**Table of change in volume per atom and distance to the site's neighbours for point defects in crystals that contain lithium**

This table lists change in volume per atom and distance to the site's neighbours for 10 point defects in crystals that contain lithium. All values were calculated with PBE in VASP 6.6.1.

| crystal | crystal structure | defect | change in volume (%) | mean distance to neighbours (Å) |
|---|---|---|---|---|
| Li2Fe2AsP | P4mm | Se-doped, cell of 24 atoms | 1.139 | 2.3194 |
| LiRhF6 | R-3 | Ir-doped, cell of 32 atoms | 0.871 | 1.9074 |
| LiCl | wurtzite | Br-doped, cell of 36 atoms | 1.163 | 2.5186 |
| Li | bcc | La-doped, cell of 54 atoms | 1.873 | 3.2631 |
| Li2ZrTeO6 | R3 | 25% Pb | 10.940 | 2.4598 |
| LiAg2Sn | Heusler | 6.25% Cd | 1.013 | 2.9651 |
| NaLiPt4 | F-43m | Ag-doped, cell of 24 atoms | −0.456 | 3.1076 |
| Li2FeCoP2 | P-4m2 | Cu-doped, cell of 24 atoms | −1.830 | 2.6926 |
| LiAuSn | P6_3/mmc | 25% Cd | 3.643 | 3.1500 |
| Na3Li3Bi2 | P-6m2 | 11.1% Zn | 1.925 | 2.9609 |

No clear trend links distance to the site's neighbours and change in volume per atom in these data.